The table below lists 14 crystals that contain lanthanum with their density of states near the Fermi level and volume per atom, all calculated with PBE in VASP.

```
crystal              DOS within 0.2 eV of the Fermi level (states/eV per atom)  volume per atom (Å³)
La3Sn (Cu3Au type)                                                        1.35                 32.10
LaFe3Sn2 (P6/mmm)                                                         0.99                 19.50
LaAgAu (P-6m2)                                                            0.81                 24.84
LaHfFe4Si4 (C2/m)                                                         0.76                 14.80
CaLaAl8 (Cmmm)                                                            0.48                 21.34
KLaSi4 (Pmmm)                                                             0.47                 22.95
LaTiSO2 (P4/mmm)                                                          0.39                 15.35
LaPt2 (cubic Laves)                                                       0.38                 20.22
LaAlAu3Si (P2/m)                                                          0.37                 19.88
NaLaHfNbO6 (F-43m)                                                        0.28                 13.43
CaLaTi2O6 (Fm-3m)                                                         0.27                 12.07
LaPb2BiO6 (P4/mmm)                                                        0.25                 17.56
LaB2C2 (P4/mbm)                                                           0.20                 11.62
BaLaSn2O6 (R32)                                                           0.11                 15.14
```

There is a tendency for the volume per atom to be larger where the density of states near the Fermi level is higher. LaHfFe4Si4 has a higher density of states near the Fermi level than LaAlAu3Si (0.76 states/eV per atom vs. 0.37 states/eV per atom), yet the volume per atom of LaHfFe4Si4 is smaller: 14.80 Å³ vs. 19.88 Å³. LaFe3Sn2 and KLaSi4 are another exception: LaFe3Sn2 has the higher density of states near the Fermi level (0.99 states/eV per atom against 0.47 states/eV per atom), yet its volume per atom is smaller, at 19.50 Å³ compared with 22.95 Å³ for KLaSi4. These results do not establish that all the crystals can be made, and some of them have only been described on paper.